### Films with (11-20) faces: computed mean nearest-neighbour distance and surface energy

For 14 films with (11-20) faces, the mean nearest-neighbour distance and surface energy given here come from PET-OMat-S calculations run in UPET.

| crystal | crystal structure | film | mean nearest-neighbour distance (Å) | surface energy (J/m²) |
|---|---|---|---|---|
| GaIn4Sb3As2(11-20) | R3m | 4.5 Å | 2.6618 | 0.3 |
| PbTe(11-20) | NiAs type | 11.2 Å | 3.1829 | 0.3 |
| Ga2InSb2As(11-20) | P3m1 | 8.6 Å | 2.6269 | 0.3 |
| PtTeSe(11-20) | P3m1 | 7.8 Å | 2.5473 | 0.8 |
| Si2GeSnC2(11-20) | P3m1 | 6.9 Å | 1.9848 | 0.9 |
| Y(11-20) | hcp | 5.4 Å | 3.4069 | 0.9 |
| InNi4Sb(11-20) | P-6m2 | 8.6 Å | 2.5284 | 1.0 |
| AgRu(11-20) | WC type | 6.7 Å | 2.5646 | 1.3 |
| FePd(11-20) | R-3m | 5.3 Å | 2.5145 | 1.7 |
| NiPd(11-20) | R-3m | 8.1 Å | 2.5216 | 1.7 |
| NiCu(11-20) | R-3m | 3.7 Å | 2.3964 | 2.1 |
| NbVC2(11-20) | P-6m2 | 8.8 Å | 2.0536 | 2.3 |
| Ta2GaC(11-20) | P6_3/mmc | 4.6 Å | 2.2572 | 2.5 |
| MnFe3(11-20) | P-6m2 | 6.1 Å | 2.3952 | 2.8 |

In general, the mean nearest-neighbour distance is smaller where the surface energy is higher. FePd(11-20) and Si2GeSnC2(11-20) go against this tendency: FePd(11-20) has the higher surface energy (1.7 J/m² against 0.9 J/m²), yet its mean nearest-neighbour distance is larger (2.5145 Å against 1.9848 Å). For the 3 crystals that contain indium, the mean surface energy comes to 0.5 J/m², while the other crystals give 1.6 J/m².